# Calculated longitudinal speed of sound and maximum zone-centre phonon frequency without LO shift of crystals of two elements

A table of 19 crystals of two elements is given below, with the longitudinal speed of sound and maximum zone-centre phonon frequency without LO shift of each. These quantities were computed with PBEsol, and GPAW was used for the calculations.

```
crystal     structure  longitudinal speed of sound (km/s)  max. phonon at Γ, no LO shift (cm⁻¹)
TiAl           P4/mmm                                 7.5                                 309.1
LiBi           P4/mmm                                 2.8                                 269.9
GeSn      zinc blende                                 4.1                                 229.2
AlP       zinc blende                                 7.9                                 434.6
HgSe      zinc blende                                 3.0                                 127.3
ScN         rock salt                                10.0                                 312.4
NaZn2          P6/mmm                                 3.8                                 201.5
MoP           WC type                                 7.6                                 412.4
Mg2Pb    antifluorite                                 3.6                                 206.4
Si5Ge3           Amm2                                 6.3                                 484.2
ScPt3      Cu3Au type                                 4.7                                 234.5
GaSb         wurtzite                                 4.1                                 223.3
Li5Zr2           R-3m                                 4.1                                 407.3
NbN         rock salt                                 7.9                                 406.9
ZrZn        CsCl type                                 5.0                                 180.2
SiSn         wurtzite                                 5.0                                 345.0
Hg2Pd          P4/mmm                                 3.1                                 180.8
MnS         rock salt                                 5.0                                 260.8
LaB6            Pm-3m                                 8.7                                1287.9
```

As a rule, crystals with a higher maximum zone-centre phonon frequency without LO shift are seen to have a higher longitudinal speed of sound as well, although there are exceptions. The trend does not hold everywhere. Compared with ZrZn, LiBi has a higher maximum zone-centre phonon frequency without LO shift (269.9 cm⁻¹ against 180.2 cm⁻¹), but its longitudinal speed of sound is lower (2.8 km/s against 5.0 km/s). A second case of this kind is given by Si5Ge3 and ScN. The maximum zone-centre phonon frequency without LO shift is 484.2 cm⁻¹ for Si5Ge3 and 312.4 cm⁻¹ for ScN, so it is higher for Si5Ge3. The longitudinal speed of sound, however, is 6.3 km/s for Si5Ge3 and 10.0 km/s for ScN, which means that it is lower for Si5Ge3. The lowest maximum zone-centre phonon frequency without LO shift in this set, 127.3 cm⁻¹, belongs to HgSe, and the highest maximum zone-centre phonon frequency without LO shift, 1287.9 cm⁻¹, belongs to LaB6.